Listed below are the density, formation energy and volume per atom of 15 crystals of space group P3m1 that contain tellurium. None of the values is taken from experiment: each was calculated with LDA, with VASP used for the runs.

\begin{tabular}{lrrr}
\hline
crystal & density (g/cm³) & formation energy (eV/atom) & volume per atom (Å³) \\
\hline
VWTe2SeS & 8.1 & -0.4990 & 20.572 \\
AlAgTe2 & 5.5 & -0.1760 & 29.674 \\
Mo2TeSe2S & 7.1 & -0.6766 & 19.779 \\
Cu2TeSe & 6.8 & -0.0354 & 20.325 \\
HgPbTeSe & 7.4 & -0.1152 & 34.685 \\
ZrMoTeS3 & 5.7 & -0.9982 & 20.027 \\
TiMoTeS3 & 5.4 & -0.9876 & 18.945 \\
Mo2TeS3 & 6.2 & -0.8421 & 18.562 \\
GaAgTe2 & 6.1 & -0.1084 & 29.515 \\
Be5CdTe3S3 & 4.6 & -0.5613 & 19.182 \\
HfMoTeS3 & 6.9 & -0.9826 & 19.919 \\
Ta4TeSe7 & 9.2 & -0.7642 & 21.161 \\
VWTe2Se2 & 8.4 & -0.4148 & 21.337 \\
W2TeSe3 & 9.8 & -0.4559 & 20.696 \\
WMoTe2Se2 & 8.8 & -0.4021 & 21.799 \\
\hline
\end{tabular}

If the crystals are compared pairwise, the one with the higher formation energy mostly also has the larger volume per atom. An exception to this is found in Cu2TeSe and VWTe2Se2. The formation energy of Cu2TeSe is higher (-0.0354 eV/atom against -0.4148 eV/atom), yet its volume per atom is smaller, at 20.325 Å³ compared with 21.337 Å³. Averaged over the 7 crystals that contain sulfur, the volume per atom comes to 19.569 Å³, against 24.899 Å³ for the crystals that do not. The largest volume per atom in the table is found for HgPbTeSe, at 34.685 Å³, and the smallest volume per atom for Mo2TeS3, at 18.562 Å³.

The volumes from LDA are, as a rule, slightly smaller than the measured values, which makes the densities slightly too high.